The table holds 10 crystals that contain nitrogen. It lists their band gaps. VASP 6.6.1 was used to compute these with G0W0@PBE. A separate relaxation with r2SCAN gave the crystal structures. The column for mean atomic mass needs no calculation. It follows directly from the formula.

```
crystal           mean atomic mass (u)  band gap (eV)
HfN (NiAs type)                   96.2          0.000
Ca2AuN (Heusler)                  72.8          0.500
YAl5N6 (P-3m1)                    25.7          1.167
YInN2 (P-3m1)                     57.9          1.298
AlGaIn2N4 (Pm)                    47.8          1.356
AlIn2N3 (Immm)                    49.8          1.671
ScGaN2 (P3m1)                     35.7          3.024
ScAl3N4 (Pm-3m)                   22.7          3.549
Ga3AlN4 (P3m1)                    36.5          3.610
MgCN2 (R-3m)                      16.1          6.247
```

Of all crystals here, MgCN2 has the largest band gap. Its value is 6.247 eV. The smallest band gap is that of HfN, at 0.000 eV. Crystals with a higher mean atomic mass mostly have a smaller band gap. This is a tendency, not a strict rule. Compare AlIn2N3 with YAl5N6. The mean atomic mass is higher for AlIn2N3, at 49.8 u against 25.7 u. The band gap of AlIn2N3, 1.671 eV, is nevertheless larger than that of YAl5N6, 1.167 eV.